Crystals that contain cobalt: density and shear modulus

Here 10 crystals that contain cobalt appear with their density and shear modulus, each computed with PET-OMat-S using UPET.

| crystal | structure | density (g/cm³) | shear modulus (GPa) |
|---|---|---|---|
| TiCo4W | Pmma | 10.69 | 116.2 |
| CoNiRu6Si4 | Pm | 9.09 | 92.4 |
| FeCo2Ni | P2/m | 8.75 | 84.1 |
| Co4Rh | I4/m | 9.64 | 83.0 |
| Co2Ni2Pd3Pt | Amm2 | 11.74 | 80.2 |
| MnFe2Co | P2/m | 8.27 | 79.7 |
| Al5CoNi2PtRu | Amm2 | 7.86 | 71.0 |
| DyCo2GeSn | I4mm | 8.87 | 52.6 |
| Co2PtSi6 | P-3m1 | 6.38 | 50.3 |
| Co2PbAs2H2O10 | C2/m | 5.48 | 37.2 |

Crystals with a higher density mostly have a higher shear modulus as well. Co2Ni2Pd3Pt and CoNiRu6Si4 go against this tendency: Co2Ni2Pd3Pt has the higher density (11.74 g/cm³ against 9.09 g/cm³), yet its shear modulus is lower (80.2 GPa against 92.4 GPa). TiCo4W has the highest shear modulus in the table, 116.2 GPa, and Co2PbAs2H2O10 the lowest, 37.2 GPa. The calculations do not establish that all of these crystals can be made. Some of them are purely theoretical.